**Net spin moment per atom and work function across films that contain nickel**

What the table holds is the net spin moment per atom and work function of 9 films that contain nickel, and every value comes from a PBE calculation run in SIESTA 5.4.2. For the structures, we used ones already relaxed with PBEsol, a separate method from the one used here.

<table>
<tr><th>crystal</th><th>crystal structure</th><th>film</th><th>net moment per atom (μB)</th><th>work function (eV)</th></tr>
<tr><td>ScMnNi2P2(010)</td><td>Pmc2_1</td><td>6.9 Å</td><td>0.5</td><td>2.7</td></tr>
<tr><td>Na2LiNi3O6(001)</td><td>P-1</td><td>18.6 Å</td><td>0.2</td><td>3.3</td></tr>
<tr><td>CoNiCu(11-20)</td><td>P3m1</td><td>6.2 Å</td><td>0.8</td><td>4.1</td></tr>
<tr><td>CoNiPd(110)</td><td>I4mm</td><td>9.2 Å</td><td>1.0</td><td>4.6</td></tr>
<tr><td>Ni2CuAg2(100)</td><td>–</td><td>8 Å, Cu at the surface</td><td>0.1</td><td>4.6</td></tr>
<tr><td>Ni2Pt(10-11)</td><td>P-3m1</td><td>8.5 Å</td><td>0.6</td><td>4.7</td></tr>
<tr><td>Fe3Ni(111)</td><td>Cu3Au type</td><td>6.0 Å</td><td>2.2</td><td>4.7</td></tr>
<tr><td>FeNi3(100)</td><td>Pmmn</td><td>6.0 Å</td><td>1.2</td><td>4.7</td></tr>
<tr><td>MnCoNiPt(110)</td><td>Pmm2</td><td>8.5 Å</td><td>1.6</td><td>4.8</td></tr>
</table>

As a rough rule in this table, a larger net spin moment per atom goes along with a larger work function, with some exceptions. Take ScMnNi2P2(010) and Ni2CuAg2(100), though. The net spin moment per atom of ScMnNi2P2(010) is larger, 0.5 μB to 0.1 μB, but its work function, at 2.7 eV, is smaller than the 4.6 eV of Ni2CuAg2(100). Nothing in the table has a net spin moment per atom above that of Fe3Ni(111), 2.2 μB, or below that of Ni2CuAg2(100), 0.1 μB.